## Crystals of two elements compared by mean nearest-neighbour distance, density of states near the Fermi level and maximum atomic spin moment

The table collects calculated mean nearest-neighbour distance, density of states near the Fermi level and maximum atomic spin moment for 9 crystals of two elements. The method was r2SCAN+rVV10, and the program VASP 6.6.1.

```
crystal   structure  mean nearest-neighbour distance (Å)  DOS within 0.2 eV of the Fermi level (states/eV per atom)  max. spin moment of an atom (μB)
TiCu7         Fm-3m                                 2.58                                                      0.666                               0.7
ZnNi3    Cu3Au type                                 2.49                                                      0.695                               0.5
PrB6          Pm-3m                                 1.84                                                      1.643                               2.0
VO2        fluorite                                 2.04                                                      0.602                               1.2
Fe3Pt    Cu3Au type                                 2.64                                                      0.966                               3.1
VTe2      CdI2 type                                 2.72                                                      0.743                               1.6
ReCl6           R-3                                 2.28                                                      0.507                               0.9
CoNi      CsCl type                                 2.41                                                      1.135                               2.0
VO2          rutile                                 1.91                                                      0.448                               1.1
```

Crystals with a higher density of states near the Fermi level mostly have a larger maximum atomic spin moment as well. An exception is ZnNi3: its density of states near the Fermi level is higher than that of VO2 (rutile) (0.695 states/eV per atom against 0.448 states/eV per atom), yet its maximum atomic spin moment is smaller (0.5 μB against 1.1 μB). Looking down the column for maximum atomic spin moment, we find the largest value for Fe3Pt (3.1 μB) and the smallest for ZnNi3 (0.5 μB).